Calculated density of states near the Fermi level and work function in films that contain silicon

This table covers 9 films that contain silicon. For each crystal it gives density of states near the Fermi level and work function, as calculated with WC in SIESTA. The crystal structures had been relaxed beforehand with PBE.

| crystal | crystal structure | film | DOS within 0.2 eV of the Fermi level (states/eV per atom) | work function (eV) |
|---|---|---|---|---|
| LaScSi(100) | I4/mmm | 4.3 Å | 1.219 | 1.80 |
| LaSi(010) | Pnma | 8.0 Å | 0.746 | 2.56 |
| TiSi(010) | Cmmm | 6.3 Å | 0.761 | 3.40 |
| TiTaSi4(110) | C2/m | 10.3 Å | 0.461 | 3.45 |
| W2MoSi6(001) | C2/m | 8.9 Å | 0.485 | 3.94 |
| ZnCo3Si5(11-20) | P3m1 | 7.6 Å | 0.547 | 4.46 |
| PdSi(001) | P2_13 | 9.8 Å | 0.366 | 4.64 |
| CoNi2Si6(11-20) | P-3m1 | 5.7 Å | 0.531 | 4.89 |
| Pt2Si(100) | I4/mmm | 6.0 Å | 0.314 | 5.10 |

Crystals with a larger work function mostly have a lower density of states near the Fermi level. The rule has exceptions. One exception is ZnCo3Si5(11-20). Its work function of 4.46 eV exceeds the 3.45 eV of TiTaSi4(110). Its density of states near the Fermi level, 0.547 states/eV per atom, is nevertheless higher than the 0.461 states/eV per atom of TiTaSi4(110). At 1.219 states/eV per atom, LaScSi(100) has the highest density of states near the Fermi level in the table. At the other end stands Pt2Si(100), with 0.314 states/eV per atom.